Using SIESTA and PBE+D3(BJ), we determined the ionisation energy and surface energy of 7 films that contain magnesium. The table summarizes these results.

```json
[
  {"crystal": "MgZnO2(10-10)", "crystal structure": "R-3m", "film": "4.3 Å", "ionisation energy (eV)": 3.6, "surface energy (J/m²)": 2.61},
  {"crystal": "K2MgH2F2(001)", "crystal structure": "I4/mmm", "film": "19.9 Å", "ionisation energy (eV)": 4.1, "surface energy (J/m²)": 0.28},
  {"crystal": "MgSiSb2(010)", "crystal structure": "Pna2_1", "film": "13.5 Å", "ionisation energy (eV)": 4.7, "surface energy (J/m²)": 0.56},
  {"crystal": "MgSnN2(11-20)", "crystal structure": "R3m", "film": "6.8 Å", "ionisation energy (eV)": 5.1, "surface energy (J/m²)": 1.63},
  {"crystal": "MgSiO3(0001)", "crystal structure": "R-3", "film": "9.2 Å", "ionisation energy (eV)": 5.3, "surface energy (J/m²)": 1.50},
  {"crystal": "MgTe(10-10)", "crystal structure": "wurtzite", "film": "15.8 Å", "ionisation energy (eV)": 5.8, "surface energy (J/m²)": 0.48},
  {"crystal": "MgCdSeS(11-20)", "crystal structure": "P3m1", "film": "12.5 Å", "ionisation energy (eV)": 6.2, "surface energy (J/m²)": 0.60}
]
```

We found no systematic connection between the ionisation energy and the surface energy here. Among these crystals, the ionisation energy was highest for MgCdSeS(11-20), with 6.2 eV, and lowest for MgZnO2(10-10), with 3.6 eV.